### Electron affinity and ionisation energy of films with (010) faces

In this section I turn to 8 films with (010) faces. Their electron affinity and ionisation energy, as listed below, come from calculations with HSE06+D3(BJ) that I carried out in VASP. The atomic positions and cell shapes are those obtained by an earlier relaxation with PBE.

```
crystal          crystal structure    film  electron affinity (eV)  ionisation energy (eV)
Mg3ZnO4(010)                  C2/m   7.6 Å                     2.9                    5.65
Ga5InAs6(010)                   Cm  18.6 Å                     4.0                    5.27
GaIn2AsP2(010)                Imm2   8.3 Å                     3.8                    5.43
Bi3SbTe5Se(010)                 Cm   8.6 Å                     4.0                    5.47
LaBO3(010)                  P2_1/m  10.3 Å                     2.0                    7.50
Ga3SbAs2(010)                 Imm2  12.5 Å                     3.7                    4.96
Sb4Te3S3(010)                 C2/m   8.2 Å                     3.7                    5.58
Zn2CdSe2S(010)                  Cm   4.1 Å                     3.2                    6.53
```

Looking down the table, I see that the crystals with a larger electron affinity mostly show a lower ionisation energy. I note an exception in Bi3SbTe5Se(010) and Ga3SbAs2(010). Although Bi3SbTe5Se(010) has a larger electron affinity (4.0 eV) than Ga3SbAs2(010) (3.7 eV), its ionisation energy of 5.47 eV is higher than the 4.96 eV found for Ga3SbAs2(010). Of the crystals in the table, LaBO3(010) has the highest ionisation energy, 7.50 eV, and Ga3SbAs2(010) the lowest, 4.96 eV.